**Computed band gap and lattice parameter c for a set of crystals of space group I-42m that contain sulfur**

For 13 crystals of space group I-42m that contain sulfur, the band gap and lattice parameter c were computed with LDA using SIESTA 5.4.2, and the results are collected in the following table.

```
crystal    band gap (eV)  c (Å)
Cu2WS4               1.3   9.59
AlCd2AgS4            1.5  10.93
Mg2GaAuS4            1.6  10.73
Au3PS4               0.0  10.67
Mg2GaAgS4            2.1  10.69
BaSrPb2S6            0.0  11.55
Cu2ZnSnS4            0.1  10.66
Cs2RbTaS8            0.7   9.08
MnCu2SnS4            0.0  10.51
Li2MnSnS4            0.2  11.10
LiMg2GaS4            3.2  10.68
Cu3SbS4              0.0  10.60
Li3PS4               2.6   9.81
```

For the crystals listed here, the lattice parameter c and the band gap appear to be unrelated. A comparison of Mg2GaAuS4 and Cu2ZnSnS4 shows that a similar lattice parameter c (10.73 Å, 10.66 Å) does not imply a similar band gap (1.6 eV, 0.1 eV). The band gaps given by LDA are typically below the measured values.